# Formation energy, density and mean nearest-neighbour distance results for crystals of space group P3m1 that contain selenium

The table below lists the formation energy, density and mean nearest-neighbour distance of 16 crystals of space group P3m1 that contain selenium, calculated with LDA in SIESTA 5.4.2. The mean atomic mass column was taken from the formula, not from the calculations. No conclusion was drawn on whether all listed crystals could be made, since calculations of this kind did not address that, and some were hypothetical.

```
crystal      formation energy (eV/atom)  density (g/cm³)  mean atomic mass (u)  mean nearest-neighbour distance (Å)
Mg6SeS5                         −1.4968              2.3                 32.09                                 2.45
Nb2SeS3                         −1.2059              5.2                 60.16                                 2.48
Zr4Te7Se                        −0.8474              6.5                111.42                                 2.85
ReWSeS3                         −0.7289              8.7                 90.87                                 2.41
Zn6TeSe5                        −0.5148              5.6                 76.23                                 2.43
TaPt3Se7S                       −0.4745              9.3                112.59                                 2.51
VPt3Se7S                        −0.4438              8.6                101.75                                 2.49
Zn3CdTe2SeS                     −0.3852              5.5                 84.35                                 2.49
In2TeSe                         −0.3754              5.8                109.05                                 2.73
Mo2Sn2Se7S                      −0.3256              6.5                 84.51                                 2.62
Pt2TeSe3                        −0.3169              9.9                125.78                                 2.60
Cd3Te2Se                        −0.2853              6.1                111.90                                 2.68
Bi8TeSe3                        −0.1514              9.1                169.70                                 3.03
Hg4Te2SeS                       −0.1251              7.9                146.07                                 2.67
Re4TeSe5S2                      −0.1070              9.8                110.95                                 2.51
Mo8TeSe3                         0.2486              9.3                 94.34                                 2.56
```

As a rule, where the mean atomic mass was higher, the mean nearest-neighbour distance was larger too. The trend did not hold for TaPt3Se7S compared with In2TeSe. Although TaPt3Se7S had the higher mean atomic mass (112.59 u versus 109.05 u), its mean nearest-neighbour distance (2.51 Å) was smaller than that of In2TeSe (2.73 Å). Of all entries, Bi8TeSe3 had the largest mean nearest-neighbour distance (3.03 Å) and ReWSeS3 the smallest (2.41 Å).